Listed below are 14 films with (100) faces with their ionisation energy and electron affinity. All values were calculated with RPBE in SIESTA. The crystal structures had been relaxed with PBEsol before these calculations were made.

| crystal | crystal structure | film | ionisation energy (eV) | electron affinity (eV) |
|---|---|---|---|---|
| YSc2InN4(100) | I-4m2 | 4.6 Å | 3.1 | 2.0 |
| Mg5ZnO6(100) | C2/m | 19.0 Å | 4.6 | 1.1 |
| TiGeO4(100) | Cmmm | 12.8 Å | 7.4 | 5.8 |
| LaCuSeO(100) | P4/nmm | 6.0 Å | 3.0 | 1.9 |
| AlGa2SbAs2(100) | Imm2 | 4.1 Å | 4.7 | 3.5 |
| NaZnSb(100) | P4/nmm | 6.6 Å | 3.2 | 3.1 |
| Al3As2P(100) | I-4m2 | 5.9 Å | 5.2 | 4.9 |
| GaInN2(100) | Pmn2_1 | 8.4 Å | 5.1 | 4.2 |
| Si2Ge3Sn(100) | I-4m2 | 6.1 Å, H-capped | 4.4 | 3.2 |
| Nb2O5(100) | C2/m | 12.9 Å | 5.4 | 4.2 |
| ZrO2(100) | P4_2/nmc | 5.4 Å | 4.3 | 1.7 |
| SiO2(100) | P2_1 | 4.4 Å | 8.3 | 2.5 |
| Ga2O3(100) | C2/m | 17.9 Å | 6.9 | 4.5 |
| Sr2MgB2O6(100) | C2/m | 3.9 Å | 3.5 | 0.5 |

The ionisation energy and the electron affinity broadly rise together: the crystals with a higher ionisation energy mostly have a larger electron affinity. An exception is seen with SiO2(100) and GaInN2(100): SiO2(100) has the higher ionisation energy (8.3 eV against 5.1 eV), yet its electron affinity (2.5 eV) is smaller than that of GaInN2(100) (4.2 eV). Another case of this kind is given by Mg5ZnO6(100) and NaZnSb(100). The ionisation energy of Mg5ZnO6(100) is higher, at 4.6 eV against 3.2 eV, but the electron affinity of Mg5ZnO6(100) is smaller, with 1.1 eV compared with 3.1 eV for NaZnSb(100).